## Crystals of space group Pmmm that contain nitrogen compared by Debye temperature, volume per atom and Poisson's ratio

For 13 crystals of space group Pmmm that contain nitrogen, the Debye temperature, volume per atom and Poisson's ratio were calculated with PBEsol, using VASP. The results are collected in the table that follows.

| crystal | elastic Debye temperature (K) | volume per atom (Å³) | Poisson's ratio |
|---|---|---|---|
| Sc2AlGaN4 | 851.23 | 10.20 | 0.212 |
| ZrHfTi2N4 | 699.98 | 10.58 | 0.238 |
| Sc3GaN4 | 791.25 | 10.81 | 0.229 |
| YSc2AlN4 | 790.28 | 11.33 | 0.222 |
| Sc3InN4 | 727.98 | 11.55 | 0.226 |
| YSc2GaN4 | 673.60 | 11.60 | 0.255 |
| YSc3In2N6 | 636.40 | 12.23 | 0.241 |
| Zr2CN | 718.95 | 12.30 | 0.212 |
| YSc2InN4 | 640.72 | 12.37 | 0.243 |
| YScIn2N4 | 574.88 | 12.72 | 0.233 |
| YScInN3 | 601.07 | 12.74 | 0.242 |
| Y3ScIn2N6 | 586.75 | 13.31 | 0.227 |
| Y2InN3 | 554.07 | 13.80 | 0.234 |

Where the volume per atom is larger, the Debye temperature is generally lower. The tendency does not hold everywhere. For YSc2AlN4, the volume per atom is 11.33 Å³, above the 10.58 Å³ of ZrHfTi2N4, but the Debye temperature of YSc2AlN4, 790.28 K, is higher than that of ZrHfTi2N4, 699.98 K.

These calculations do not reveal whether each crystal can be made in practice. Some of the structures considered here are purely hypothetical.